# Mean nearest-neighbour distance and surface energy of films that contain silicon: calculated values

For 19 films that contain silicon, the mean nearest-neighbour distance and surface energy were computed at the MACE-MPA-0 level with MACE 0.3.16. The values are given in the table.

| crystal | crystal structure | film | mean nearest-neighbour distance (Å) | surface energy (J/m²) |
|---|---|---|---|---|
| ZrTiSi4(110) | F222 | 8.5 Å | 2.55 | 2.0 |
| ZrNiSi2(100) | Pmn2_1 | 3.8 Å | 2.42 | 1.6 |
| Si2GeC(11-20) | P3m1 | 8.7 Å | 2.02 | 0.7 |
| Ba3Al2Si2(100) | Immm | 4.3 Å | 2.79 | 0.6 |
| Ni2Si(010) | Pnma | 7.4 Å | 2.30 | 2.1 |
| Al2Ga2SiO8(001) | C2/m | 14.9 Å | 1.82 | 1.4 |
| CoCuSi2(010) | Pmc2_1 | 11.3 Å | 2.30 | 1.4 |
| MgSiO3(100) | C2/m | 20.8 Å | 1.79 | 0.9 |
| BaSi2(10-11) | P6/mmm | 11.6 Å | 2.70 | 0.4 |
| MoSiGe(110) | I4mm | 6.9 Å | 2.60 | 1.6 |
| VWSi4(010) | Cmmm | 7.8 Å | 2.51 | 1.9 |
| Ti2SiGe(010) | Cmmm | 4.3 Å | 2.60 | 1.1 |
| Si5C(100) | Imm2 | 3.5 Å | 1.96 | 0.9 |
| W2Si3Ge(110) | P4mm | 9.2 Å | 2.55 | 1.7 |
| SnGeSiC(11-20) | R3m | 5.6 Å | 2.04 | 1.0 |
| Hf3SiO8(010) | Cmmm | 9.9 Å | 1.89 | 0.8 |
| CoPtSiGe(010) | Pmc2_1 | 12.1 Å | 2.31 | 1.6 |
| ZrSiO4(001) | I4_1/a | 7.8 Å | 1.75 | 0.8 |
| Si3Ge2C(100) | I-4m2 | 5.4 Å | 2.15 | 0.9 |

The surface energy and the mean nearest-neighbour distance did not follow each other in any evident way. The 4 crystals that contain carbon had a mean surface energy of 0.9 J/m², compared with 1.3 J/m² for the others.